Maximum gap near the Fermi level and maximum shift of a host atom of point defects in crystals that contain germanium

What follows are the calculated maximum gap near the Fermi level and maximum shift of a host atom of 12 point defects in crystals that contain germanium. The method was PBE, and the program was GPAW.

```
crystal      crystal structure                                                                 defect  max. gap near the Fermi level (eV)  max. shift of a host atom (Å)
Ge2TeS                      Pm  Te vacancy, +0.8% biaxial strain in the (001) plane, cell of 31 atoms                                0.42                           0.57
Ge2N2O                  Cmc2_1                                       O interstitial, cell of 31 atoms                                2.04                           0.54
GeS2                         –                              Ge-on-S antisite, sheet, cell of 36 atoms                                1.27                           0.51
GeBi2Te2Se2                  –                      Te vacancy (6-fold site), sheet, cell of 27 atoms                                0.20                           0.33
GeO2                      Pa-3                                            O vacancy, cell of 23 atoms                                0.97                           0.29
GeSiC2                     R3m                       Si-on-C antisite (site 2 of 2), cell of 28 atoms                                0.38                           0.28
Si3Ge3N8                  R-3m                      Si-on-Ge antisite (4-fold site), cell of 28 atoms                                2.45                           0.09
GeC                zinc blende                                      Li interstitial, cell of 55 atoms                                1.58                           0.08
Si3Ge5                    P3m1                      Si-on-Ge antisite (site 1 of 5), cell of 32 atoms                                0.34                           0.05
SiGe                      R-3m                                    Si-on-Ge antisite, cell of 52 atoms                                0.40                           0.05
Si5Ge3                    C2/c                      Ge-on-Si antisite (site 3 of 3), cell of 32 atoms                                0.58                           0.05
TiPtGe            half-Heusler                                           Ti vacancy, cell of 23 atoms                                0.48                           0.04
```

At the top of the maximum shift of a host atom scale sits the Te vacancy in Ge2TeS, with 0.57 Å. At the bottom sits the Ti vacancy in TiPtGe, with 0.04 Å. Knowing the maximum gap near the Fermi level of a crystal here says little about its maximum shift of a host atom. Among the crystals, 5 contain silicon. Their mean maximum shift of a host atom is 0.10 Å, compared with 0.34 Å for the others.